Crystals that contain nitrogen: mean nearest-neighbour distance, formation energy and density of states near the Fermi level

The table gives mean nearest-neighbour distance, formation energy and density of states near the Fermi level of 9 crystals that contain nitrogen. These are calculated values, obtained with PBE in Quantum ESPRESSO.

```
crystal	structure	mean nearest-neighbour distance (Å)	formation energy (eV/atom)	DOS within 0.2 eV of the Fermi level (states/eV per atom)
Nb5CN4	I4/m	2.1801	-0.9430	0.39
Nb3Ru2C2N3	Amm2	2.1945	-0.2818	0.43
Mo3N2	R3m	2.1600	-0.1980	0.54
HfTiTaN3	Imm2	2.1768	-1.4598	0.37
Cr2WMoN4	Cm	2.0729	-0.3807	0.63
CrWN	P4/nmm	2.0676	-0.1445	0.52
Zr4C3N	R-3m	2.3171	-1.1581	0.17
Hf4Cr2CN	P-3m1	2.4171	-0.4346	0.61
CoNi3N	R3m	1.7396	0.2471	1.05
```

The mean nearest-neighbour distance of Hf4Cr2CN is the largest in the set (2.4171 Å). The mean nearest-neighbour distance of CoNi3N is the smallest (1.7396 Å). Crystals with a larger mean nearest-neighbour distance mostly have a lower formation energy.

Hf4Cr2CN and HfTiTaN3 do not fit. With 2.4171 Å against 2.1768 Å, Hf4Cr2CN has the larger mean nearest-neighbour distance. Its formation energy, -0.4346 eV/atom, is nonetheless higher than that of HfTiTaN3, -1.4598 eV/atom. Compare Nb3Ru2C2N3 and HfTiTaN3. Mean nearest-neighbour distance: 2.1945 Å and 2.1768 Å, almost equal. Formation energy: -0.2818 eV/atom and -1.4598 eV/atom, clearly apart.